In the table, 6 crystals that contain gallium are given with their effective hole mass and effective electron mass, which were obtained from rev-vdW-DF2 calculations in VASP 6.6.1. All structures had been relaxed beforehand, with r2SCAN. Unlike the other columns, the mean atomic mass follows directly from the formula.

```
crystal       structure  hole mass (mₑ)  electron mass (mₑ)  mean atomic mass (u)
CsGaS2             C2/c           2.147               0.309                  66.7
Cs2AlGaS4            C2           2.067               0.346                  61.3
AlGa3InP5           R3m           0.275               0.115                  50.6
Y6Sc4GaInN12       C2/m           0.423               0.258                  44.4
AlGa3InN5           R3m           0.495               0.147                  42.1
Ga2InBN4           P3m1           0.463               0.183                  40.1
```

When the crystals are compared by effective electron mass, those with the larger values are mostly found to have a larger effective hole mass too. Y6Sc4GaInN12 and AlGa3InN5 go against this. Although the effective electron mass of Y6Sc4GaInN12 (0.258 mₑ) is larger than that of AlGa3InN5 (0.147 mₑ), a smaller effective hole mass is obtained for Y6Sc4GaInN12: 0.423 mₑ against 0.495 mₑ. Of all crystals in the table, AlGa3InP5 has the smallest effective hole mass (0.275 mₑ) and CsGaS2 the largest (2.147 mₑ).